**Computed band gap and mean nearest-neighbour distance of crystals that contain aluminium**

All values in the following table come from PBEsol+D3(BJ)-ATM calculations in the unnamed code and give the band gap and mean nearest-neighbour distance of 14 crystals that contain aluminium.

| crystal | band gap (eV) | mean nearest-neighbour distance (Å) |
|---|---|---|
| Mg2AlTl (F-43m) | 0.000 | 3.017 |
| LiAlO2 (P4_12_12) | 4.745 | 1.795 |
| AlGaIn2S6 (P-6m2) | 0.471 | 2.410 |
| GaAlN2 (P-4m2) | 2.882 | 1.899 |
| GaAl3N4 (P-43m) | 3.327 | 1.893 |
| AlAs (zinc blende) | 1.302 | 2.437 |
| AlN (zinc blende) | 3.200 | 1.886 |
| AlSb (zinc blende) | 1.095 | 2.641 |
| LiAlO2 (R-3m) | 6.594 | 1.949 |
| AlGaIn2Se6 (P-6m2) | 0.000 | 2.541 |
| Al2AsP (P3m1) | 1.478 | 2.380 |
| AlGaIn2O6 (P-6m2) | 1.897 | 1.954 |
| YAlO3 (R-3c) | 5.073 | 1.946 |
| AlCu (WC type) | 0.000 | 2.543 |

Mg2AlTl shows the largest mean nearest-neighbour distance in this set, 3.017 Å, and LiAlO2 (P4_12_12) the smallest, 1.795 Å. There is a general tendency for the mean nearest-neighbour distance to be smaller in crystals whose band gap is larger, with some exceptions. One exception to this is LiAlO2 (R-3m), which has a larger band gap than AlN (6.594 eV against 3.200 eV), yet its mean nearest-neighbour distance of 1.949 Å is larger than the 1.886 Å of AlN. A further exception is found in AlSb and AlGaIn2Se6, where AlSb has the larger band gap of the two (1.095 eV versus 0.000 eV) while its mean nearest-neighbour distance (2.641 Å) is larger than that of AlGaIn2Se6 (2.541 Å). The series AlGaIn2O6 1.954 Å, AlGaIn2S6 2.410 Å, AlGaIn2Se6 2.541 Å replaces one element by the next heavier one in its group, and the mean nearest-neighbour distance increases each time.